Calculations with r2SCAN in the unnamed code gave the band gap and static permittivity shown here. The set covers 6 crystals that contain arsenic.

| crystal | structure | band gap (eV) | static relative permittivity |
|---|---|---|---|
| SrAs2O6 | P-31m | 4.401 | 10 |
| Ga6AsP5 | P3m1 | 1.420 | 11 |
| Ag2AsPN4 | I-4 | 1.653 | 12 |
| ZnSiAsP | I2_12_12_1 | 1.410 | 12 |
| Ga3AsP2 | P3m1 | 1.635 | 12 |
| AlGa2AsN2 | C222_1 | 1.336 | 13 |

- Top of the range in band gap: SrAs2O6, 4.401 eV. Bottom: AlGa2AsN2, 1.336 eV.
- A higher static permittivity usually goes with a smaller band gap in this table.
- The trend fails for Ag2AsPN4 against Ga6AsP5. Static permittivity: 12 and 11. Band gap: 1.653 eV and 1.420 eV. The band gap of Ag2AsPN4 is larger despite the higher static permittivity.
- Group 1: the 3 crystals that contain gallium, mean band gap 1.464 eV. Group 2: all others, mean band gap 2.488 eV.